Results for point defects in crystals that contain titanium: change in volume per atom and substitution energy

Calculations with PET-OMat-S in UPET 0.3.1 gave the change in volume per atom and substitution energy of the 16 point defects in crystals that contain titanium listed here.

| crystal | crystal structure | defect | change in volume (%) | substitution energy (eV) |
|---|---|---|---|---|
| LaTiNO2 | I2_12_12_1 | Y-doped, cell of 30 atoms | −0.555 | 0.20 |
| Hf2TiCN2 | P3m1 | S-doped, cell of 24 atoms | 3.439 | 0.48 |
| TiTaAl4 | Amm2 | Ge-doped, cell of 36 atoms | −0.002 | 0.45 |
| Hf2TiC3 | P-3m1 | V-doped, cell of 24 atoms | −1.046 | 0.95 |
| Ti3In | P6_3/mmc | Ga-doped, cell of 24 atoms | −1.743 | −0.59 |
| TiSb2 | I4/mcm | Zr-doped, cell of 24 atoms | 1.431 | −0.28 |
| TiAlRu2 | Heusler | Ga-doped, cell of 32 atoms | 0.102 | 0.60 |
| TiTaNi4 | F-43m | Hf-doped, cell of 24 atoms | 1.273 | −0.28 |
| Ti3IrSi4 | Pm | Al-doped, cell of 32 atoms | 0.592 | 0.57 |
| TiTaC2 | R-3m | Nb-doped, cell of 28 atoms | 0.093 | 0.33 |
| HfTiN2 | Pmmm | C-doped, +0.5% biaxial strain in the (100) plane, cell of 32 atoms | 0.198 | 1.44 |
| TiSn3S8 | R-3m | Te-doped, cell of 24 atoms | 2.694 | 0.61 |
| TiNbAl5Cu | P4/mmm | Ta-doped, cell of 32 atoms | 0.073 | 0.34 |
| Hf3TiN4 | Pm-3m | Nb-doped, cell of 32 atoms | 0.499 | 1.38 |
| HfTi3Si8 | C222 | Ge-doped, cell of 24 atoms | 0.847 | 0.27 |
| Ti3TaSi4 | Pmmm | Sn-doped, cell of 32 atoms | 1.962 | 1.75 |

No clear relation between substitution energy and change in volume per atom was seen in this table. A similar substitution energy did not mean a similar change in volume per atom: Ga-doped TiAlRu2 and Te-doped TiSn3S8 had 0.60 eV and 0.61 eV, yet 0.102 % and 2.694 %. At 3.439 %, S-doped Hf2TiCN2 showed the largest change in volume per atom of the table. Ga-doped Ti3In showed the smallest change in volume per atom, at −1.743 %. Each defect was neutral, and its energy was calculated for atoms exchanged with the pure elements.